Calculated minimum direct gaps for crystals of three elements

This table holds calculated minimum direct gaps for 10 crystals of three elements. The method was r2SCAN+rVV10, run in VASP. The structures were relaxed beforehand with PBE+D3(BJ). Mean atomic mass comes from the chemical formula alone. No calculation was needed for it.

```
crystal	minimum direct gap (eV)	mean atomic mass (u)
Si3Bi2O9 (P6_3/m)	4.0	46
WSeS (R3m)	1.9	98
AlCuCl4 (Cmmm)	1.7	39
W4Se5S3 (Cm)	1.4	102
Sn4SeS7 (Pm)	1.1	65
AuTeI (P2_1/c)	1.0	150
TiPbN2 (P3m1)	0.7	71
InSb3S6 (R3m)	0.6	67
TiSnSe4 (P2_1/m)	0.5	80
Zn2NCl (R3m)	0.3	45
```

Knowing the minimum direct gap of a crystal here does not help to guess its mean atomic mass. The minimum direct gap ranges from 0.3 eV for Zn2NCl to 4.0 eV for Si3Bi2O9.